### Data set: crystals of space group Cm and their mean nearest-neighbour distance and bulk modulus

Below are 17 crystals of space group Cm. Their mean nearest-neighbour distance and bulk modulus were computed at the PET-OMat-S+D3(BJ) level with UPET.

| crystal | mean nearest-neighbour distance (Å) | bulk modulus (GPa) |
|---|---|---|
| CaMgBr2Cl2 | 2.61 | 18 |
| Cs6ZnSnSe6 | 2.92 | 15 |
| In3Sb3Te5Se4 | 2.85 | 36 |
| Sn3Se4S2 | 2.66 | 35 |
| WMoTe4 | 2.72 | 50 |
| Al2GaInSbAsP2 | 2.46 | 64 |
| AlGaInAs3 | 2.49 | 63 |
| Hf3Se5S | 2.62 | 39 |
| InBi2SbTeSe5 | 2.82 | 34 |
| In2AsP | 2.58 | 59 |
| MoTeSe | 2.59 | 54 |
| Si2AsP | 2.30 | 35 |
| Sc5AlGaN7 | 2.16 | 209 |
| W5Se4S6 | 2.44 | 57 |
| Sc2AlIn2N5 | 2.17 | 196 |
| In6TeSe3S2 | 2.63 | 26 |
| AlGaIn3Sb5 | 2.71 | 45 |

There is a general trend between the bulk modulus and the mean nearest-neighbour distance. It is not strict, but a higher bulk modulus mostly means a smaller mean nearest-neighbour distance. An exception to the trend: In3Sb3Te5Se4 has a higher bulk modulus than CaMgBr2Cl2 (36 GPa against 18 GPa), but a larger mean nearest-neighbour distance (2.85 Å against 2.61 Å). Split the table into two groups. The 5 crystals that contain aluminium have a mean bulk modulus of 115 GPa. The others have a mean of 38 GPa. Of all the crystals, Sc5AlGaN7 has the highest bulk modulus, with 209 GPa. At the other end stands Cs6ZnSnSe6, with 15 GPa.